Here we look at 10 crystals that contain manganese. Their minimum optical phonon frequency, volume per atom and elastic constant C13 were calculated with PET-OMat-S, using UPET 0.3.1, and are collected in the table.

```
crystal      structure  min. optical phonon at Γ (cm⁻¹)  volume per atom (Å³)  C13 (GPa)
MnNi5Pd6        P4/mmm                            46.39                 13.16     136.14
Mn2Fe2Ni5Pt       P4mm                            55.81                 12.09     146.91
MnFeBi           P-62m                           −53.87                 17.90      71.75
LuMnIn2Ni4        R-3m                            71.97                 15.18      75.11
Cs2MnNiI6        P-3m1                            20.90                 41.02       3.67
ScMnCoMo          P4mm                           103.04                 14.37      85.81
Ti2MnIr         P4/mmm                           162.36                 14.05     126.21
BaSrMn2O6        P-6m2                           −64.90                 13.76      25.48
NbMnAs2          P-3m1                           167.61                 16.97      82.50
Sc2Mn2N3Cl3      P-6m2                           −32.01                 16.28      18.55
```

If we order the crystals by volume per atom, the elastic constant C13 mostly falls along the list. A case that runs against it is NbMnAs2, whose volume per atom of 16.97 Å³ exceeds the 13.76 Å³ of BaSrMn2O6, while its elastic constant C13 of 82.50 GPa is higher than the value for BaSrMn2O6, 25.48 GPa. Likewise, MnFeBi and Sc2Mn2N3Cl3 do not follow the tendency. For MnFeBi we find a volume per atom of 17.90 Å³ and an elastic constant C13 of 71.75 GPa, for Sc2Mn2N3Cl3 a volume per atom of 16.28 Å³ and an elastic constant C13 of 18.55 GPa. So MnFeBi has the larger volume per atom, while its elastic constant C13 is higher. Of the crystals in the table, Mn2Fe2Ni5Pt has the highest elastic constant C13, 146.91 GPa, and Cs2MnNiI6 the lowest, 3.67 GPa. In the table of phonon frequencies, a negative entry stands for an imaginary frequency. An imaginary frequency tells us that the structure is not stable in this form.